The table below lists the elastic constant C11, band gap, electronic permittivity and elastic constant C33 of 7 crystals that contain zinc, calculated with PBE+D3(BJ) in VASP 6.6.1.

| crystal | C11 (GPa) | band gap (eV) | electronic relative permittivity | C33 (GPa) |
|---|---|---|---|---|
| ZnSe (wurtzite) | 101.23 | 1.3 | 7.092 | 123 |
| ZnCl2 (R-3m) | 76.97 | 4.2 | 3.561 | 26 |
| Zn2BrCl3 (P3m1) | 72.05 | 3.2 | 3.800 | 25 |
| ZnGeBr6 (R3) | 44.69 | 1.3 | 4.948 | 22 |
| ZnSnBr6 (R3) | 39.38 | 1.9 | 4.462 | 21 |
| ZnHgI4 (P-4m2) | 36.86 | 1.5 | 5.385 | 17 |
| ZnCl2 (P4_2/nmc) | 57.09 | 3.8 | 3.150 | 16 |

Crystals with a higher elastic constant C33 tend to have a higher elastic constant C11 as well. The trend does not hold for ZnSnBr6 and ZnCl2 (P4_2/nmc). Although the elastic constant C33 of ZnSnBr6 is higher, at 21 GPa compared with 16 GPa, its elastic constant C11 is lower: 39.38 GPa against 57.09 GPa. Of all entries, ZnSe shows the highest elastic constant C11 and ZnHgI4 the lowest, with values of 101.23 GPa and 36.86 GPa. As is usual for PBE+D3(BJ), the calculated band gaps tend to be smaller than measured values.